# Calculated formation energy and mean nearest-neighbour distance of crystals that contain platinum

CP2K calculations at the PBE level gave the formation energy and mean nearest-neighbour distance of 19 crystals that contain platinum shown in the table. Values of the mean atomic mass follow from the composition and were not obtained from the calculations.

| crystal | mean atomic mass (u) | formation energy (eV/atom) | mean nearest-neighbour distance (Å) |
|---|---|---|---|
| Au2PtIr (P-6m2) | 195 | 0.2609 | 2.80 |
| HgPtPb4 (I422) | 204 | -0.0148 | 3.08 |
| Pt2Bi (P4/nmm) | 200 | -0.0817 | 2.83 |
| PtBi4 (P4/nbm) | 206 | -0.0913 | 2.97 |
| PtMo3 (Pm-3n) | 121 | -0.1112 | 2.58 |
| Li4Pt (Im-3m) | 45 | -0.2005 | 2.52 |
| Pt4Bi5P3 (R3) | 160 | -0.2542 | 2.58 |
| LiPt2Sn (P6_3/mmc) | 129 | -0.4040 | 2.72 |
| Al8Cu2PtIr (P422) | 61 | -0.4218 | 2.56 |
| Ni2PtRu3Si3 (Amm2) | 78 | -0.4755 | 2.34 |
| ZrPd2PtGe2 (P2/m) | 107 | -0.4763 | 2.65 |
| PdPtSiGe (P2_1/m) | 101 | -0.5291 | 2.47 |
| Pt2SiGe (Pmn2_1) | 123 | -0.5385 | 2.48 |
| Pd2Pt4Si3 (Amm2) | 120 | -0.6057 | 2.46 |
| LaYPt4Sn4 (P4mm) | 148 | -0.7234 | 2.80 |
| Al2NiPt (Pmn2_1) | 77 | -0.7485 | 2.51 |
| Lu3PdPt2Bi3 (Imm2) | 183 | -0.9063 | 2.88 |
| Al3Pt2 (P-3m1) | 94 | -0.9918 | 2.53 |
| LaPt2Si2 (I4/mmm) | 117 | -0.9980 | 2.65 |

Crystals with a larger mean nearest-neighbour distance mostly also have a higher mean atomic mass. One exception is Al8Cu2PtIr. Its mean nearest-neighbour distance is larger than that of Pd2Pt4Si3 (2.56 Å against 2.46 Å), but its mean atomic mass, 61 u, is lower than that of Pd2Pt4Si3, 120 u. The mean nearest-neighbour distance ranges from 2.34 Å for Ni2PtRu3Si3 to 3.08 Å for HgPtPb4.